## Table of band gaps for crystals with the cubic perovskite structure

For 16 crystals with the cubic perovskite structure, the band gaps given here come from PBE0@PBE calculations run in GPAW. Before these calculations, all structures had been relaxed with r2SCAN. Values of mean atomic mass come from the chemical formula rather than from the calculations.

```
crystal	band gap (eV)	mean atomic mass (u)
CsCaF3	10.057	46
RbCaF3	9.495	37
KCaF3	9.209	27
KZnF3	7.199	32
CaTlF3	6.567	60
CsCaBr3	6.355	83
SrHfO3	6.264	63
KCdF3	5.845	42
BaZrO3	5.715	55
KTaO3	4.599	54
HfPbO3	4.212	87
SnPbO3	3.688	75
HfGeO3	3.552	60
CsPbCl3	3.522	89
HfSnO3	3.404	69
CsPbI3	2.615	144
```

The band gaps span 2.615 eV (CsPbI3) to 10.057 eV (CsCaF3). Crystals with a larger band gap mostly have a lower mean atomic mass, though not without exception.

Compare CsCaBr3 with HfGeO3: the band gap is 6.355 eV against 3.552 eV, while the mean atomic mass is 83 u against 60 u, so the mean atomic mass of CsCaBr3 is higher despite its larger band gap. CsCaF3 and KZnF3 likewise break the trend. The band gap of CsCaF3 is larger, at 10.057 eV compared with 7.199 eV, whereas its mean atomic mass is higher: 46 u against 32 u for KZnF3.